### Point defects in crystals that contain oxygen: calculated substitution energy and distance to the site's neighbours

For 11 point defects in crystals that contain oxygen I calculated the substitution energy and distance to the site's neighbours with PBEsol in Quantum ESPRESSO. The results are in the table that follows.

```
crystal,crystal structure,defect,substitution energy (eV),mean distance to neighbours (Å)
Na2PHO4,P2_1,"N-doped, cell of 32 atoms",5.3,1.61
Si3GeO8,Cmmm,"Ga-doped, cell of 24 atoms",4.5,1.93
TaAlO4,Cmmm,"Hf-doped, cell of 24 atoms",0.4,2.06
IrO2,Pa-3,"F-doped, cell of 24 atoms",0.4,2.08
Ba2HfTiO6,Fm-3m,"Zr-doped, cell of 40 atoms",0.4,2.09
LiTaO3,R3c,"Re-doped, cell of 40 atoms",5.1,2.10
ZrO2,P2_1/c,"H-doped, cell of 24 atoms",5.4,2.13
HfO2,P2_1/c,"Cu-doped, cell of 24 atoms",12.0,2.13
MgVCrO4,Imma,"Pb-doped, cell of 28 atoms",5.0,2.33
Ca6PtO8,Fm-3m,"S-doped, cell of 60 atoms",4.0,2.52
Ba2CuHgO4,P4/mmm,"Cs-doped, cell of 32 atoms",3.3,3.01
```

A close match in distance to the site's neighbours does not mean a close match in substitution energy. Zr-doped Ba2HfTiO6 (2.09 Å) and Re-doped LiTaO3 (2.10 Å) show this, with substitution energies of 0.4 eV and 5.1 eV. Knowing the distance to the site's neighbours of a crystal in this set tells me little about its substitution energy.